# A comparison of electron affinity, surface energy, ionisation energy and mean nearest-neighbour distance in films that contain antimony

In the following table, 17 films that contain antimony are compared by their electron affinity, surface energy, ionisation energy and mean nearest-neighbour distance. These values come from calculations with PBE in VASP 6.6.1.

```
crystal           crystal structure    film  electron affinity (eV)  surface energy (J/m²)  ionisation energy (eV)  mean nearest-neighbour distance (Å)
Ba2AgSb(110)                Heusler   5.9 Å                     2.6                  0.412                   2.708                                3.452
CaZn2Sb2(10-11)               P-3m1   3.5 Å                     3.6                  0.369                   4.303                                2.787
Na4VSbAs4(010)                 I222  14.0 Å                     3.7                  0.456                   3.723                                2.643
LiZnSb(10-10)                P6_3mc   7.7 Å                     3.8                  0.725                   4.026                                2.609
InAlSb2(11-20)                  R3m  11.4 Å                     4.1                  0.422                   4.694                                2.730
InSb(10-10)                wurtzite  12.2 Å                     4.1                  0.307                   4.544                                2.844
In3Sb2As(100)                 I-4m2   6.9 Å                     4.3                  0.397                   4.621                                2.779
GaIn2Sb3(010)                  Imm2  20.7 Å                     4.3                  0.383                   4.418                                2.760
ZnSiSb2(11-20)                 P3m1   8.6 Å                     4.4                  0.344                   4.515                                2.577
ZnSnSb2(110)                  I-42d   9.0 Å                     4.4                  0.439                   4.529                                2.714
BSb(110)                zinc blende   7.5 Å                     4.5                  1.194                   4.739                                2.244
SbAsTe2S(010)                  C2/m   6.1 Å                     4.6                  0.280                   4.749                                2.563
CdSb4(001)                   P2_1/c  13.6 Å                     4.6                  0.287                   4.659                                2.851
GaAlSb2(11-20)                  R3m   6.6 Å                     4.7                  0.522                   4.746                                2.688
Al3Ga2Sb4As(100)               Imm2   6.5 Å                     4.7                  0.549                   4.750                                2.630
AlSb(110)               zinc blende   6.6 Å                     4.9                  0.573                   4.893                                2.692
Al3Sb2As(11-20)                P3m1   6.4 Å                     4.9                  0.575                   5.048                                2.580
```

A mean electron affinity of 4.7 eV is found for the 5 crystals that contain aluminium, while the other crystals have a mean of 4.1 eV. When the crystals are compared, those with a larger electron affinity usually also show a higher ionisation energy, though there may be exceptions. ZnSiSb2(11-20) departs from this tendency: its electron affinity is larger than that of InAlSb2(11-20) (4.4 eV against 4.1 eV), yet its ionisation energy is lower (4.515 eV against 4.694 eV).